## Calculated substitution energy, distance to the site's neighbours and change in volume per atom of selenium-doped crystals that contain sulfur

The values in the table come from MACE-MPA-0+D3(BJ) calculations in MACE and give the substitution energy, distance to the site's neighbours and change in volume per atom of 9 selenium-doped crystals that contain sulfur.

| crystal | crystal structure | defect | substitution energy (eV) | mean distance to neighbours (Å) | change in volume (%) |
|---|---|---|---|---|---|
| BiSb3Te5S | R3m | Se-doped, cell of 40 atoms | -0.210 | 2.8381 | -0.67 |
| ZnHgS2 | Cm | Se-doped, cell of 36 atoms | 0.129 | 2.5360 | 0.88 |
| InSbS | C2/m | Se-doped, cell of 36 atoms | 0.234 | 2.6942 | 0.34 |
| HfSnS4 | P3m1 | Se-doped, cell of 24 atoms | 0.256 | 2.6755 | 0.74 |
| MoTeS | P-3m1 | Se-doped, cell of 24 atoms | 0.257 | 2.5520 | 1.11 |
| CuBiSCl2 | Cmcm | Se-doped, cell of 30 atoms | 0.300 | 2.4140 | 1.01 |
| Mo4Te3S5 | P3m1 | Se-doped, cell of 48 atoms | 0.352 | 2.5387 | 0.36 |
| WMo3S8 | Pmm2 | Se-doped, cell of 24 atoms | 0.529 | 2.5186 | 0.77 |
| BiSI | Pnma | Se-doped, cell of 24 atoms | 1.342 | 2.8632 | -1.58 |

In this table, the substitution energy does not follow the distance to the site's neighbours in any clear way. The substitution energy ranges from -0.210 eV for Se-doped BiSb3Te5S to 1.342 eV for Se-doped BiSI. Defect energies refer to neutral defects, with atoms exchanged with the pure elements.